The table lists the minimum optical phonon frequency, maximum zone-centre phonon frequency without LO shift and volume per atom of 10 crystals of space group I4/mmm, calculated at the MACE-MPA-0 level with MACE. Values of the mean atomic mass follow from the formula of each crystal and are not calculation results.

```
crystal	min. optical phonon at Γ (cm⁻¹)	max. phonon at Γ, no LO shift (cm⁻¹)	volume per atom (Å³)	mean atomic mass (u)
Ti3Mo2N5	-106.0	502.6	9.754	40.6
Ga3InN4	-150.1	567.5	10.620	47.5
Co3Ni	177.4	239.5	10.953	58.9
Y2Ga3N5	-332.6	787.1	12.413	45.7
Al3Cu4	100.5	331.2	13.248	47.9
La4Pt3O10	-209.3	582.5	14.009	76.5
TaCo2W2	78.8	173.4	14.240	133.3
NbAl5Pt2	56.2	322.0	15.204	77.2
MgIn2	46.5	172.6	24.671	84.6
SrMnPbBi	19.4	151.7	30.111	139.7
```

A higher mean atomic mass is, for the most part, accompanied by a lower maximum zone-centre phonon frequency without LO shift. One departure from the trend concerns La4Pt3O10 and Ti3Mo2N5: the mean atomic mass of La4Pt3O10 is higher (76.5 u versus 40.6 u), yet its maximum zone-centre phonon frequency without LO shift (582.5 cm⁻¹) is higher than that of Ti3Mo2N5 (502.6 cm⁻¹). Of all entries, Y2Ga3N5 shows the highest maximum zone-centre phonon frequency without LO shift, 787.1 cm⁻¹, whereas the maximum zone-centre phonon frequency without LO shift of SrMnPbBi, 151.7 cm⁻¹, is the lowest. Although La4Pt3O10 and NbAl5Pt2 have nearly the same mean atomic mass (76.5 u and 77.2 u), their maximum zone-centre phonon frequency without LO shift differs clearly, at 582.5 cm⁻¹ and 322.0 cm⁻¹. Averaged over the 3 crystals that contain nitrogen, the maximum zone-centre phonon frequency without LO shift is 619.1 cm⁻¹. The other crystals average 281.8 cm⁻¹. The table reports phonon frequencies, with negative values standing for imaginary ones. Such frequencies indicate an instability of the structure in the form considered.